Density and mean nearest-neighbour distance of crystals of space group P6/mmm

The table below lists the density and mean nearest-neighbour distance of 9 crystals of space group P6/mmm, calculated with PBEsol in GPAW. Only the mean atomic mass is taken directly from the formula rather than from the calculations.

```
crystal   mean atomic mass (u)  density (g/cm³)  mean nearest-neighbour distance (Å)
SrPd5                   103.29            9.464                               2.7450
NbCo6Ge6                 67.87            8.955                               2.4262
FeSn                     87.28            8.460                               2.6215
ZrRu6Si6                 66.63            7.768                               2.4394
YSb2                    110.81            7.097                               3.1053
YAl3Ag2                  64.27            5.718                               2.7026
AlCo                     42.96            5.195                               2.4356
CaGa2                    59.84            4.627                               2.7422
KAs4BrO6                 42.89            3.950                               2.0760
```

Among the crystals considered, YSb2 has the largest mean nearest-neighbour distance (3.1053 Å) and KAs4BrO6 the smallest (2.0760 Å). For most of the crystals, a larger mean nearest-neighbour distance goes together with a higher mean atomic mass. Not all crystals follow this pattern. The mean nearest-neighbour distance is larger for CaGa2 (2.7422 Å) than for NbCo6Ge6 (2.4262 Å), whereas the mean atomic mass of CaGa2 (59.84 u) is lower than that of NbCo6Ge6 (67.87 u). Although SrPd5 and CaGa2 have nearly the same mean nearest-neighbour distance (2.7450 Å and 2.7422 Å), their mean atomic mass differs markedly (103.29 u and 59.84 u).